### Results for crystals of space group Immm that contain sulfur, lattice parameter a, lattice parameter b and formation energy

Here are the calculated lattice parameter a, lattice parameter b and formation energy for 7 crystals of space group Immm that contain sulfur, obtained with HSE06 in VASP.

| crystal | a (Å) | b (Å) | formation energy (eV/atom) |
|---|---|---|---|
| BaS2 | 5.388 | 5.615 | -1.56 |
| SrS2 | 5.234 | 5.330 | -1.47 |
| MgCd2S3 | 3.800 | 5.379 | -0.91 |
| MgPb2S3 | 3.965 | 5.815 | -0.82 |
| CaS2 | 5.071 | 5.093 | -1.38 |
| Ba3Se2S | 4.631 | 6.562 | -2.29 |
| MgSn2S3 | 3.915 | 5.693 | -0.68 |

The lattice parameter a and the formation energy mostly run opposite: where the lattice parameter a is larger, the formation energy tends to be lower. Not every pair follows the tendency. SrS2 has a larger lattice parameter a than Ba3Se2S (5.234 Å against 4.631 Å), yet its formation energy of -1.47 eV/atom is higher than the -2.29 eV/atom of Ba3Se2S.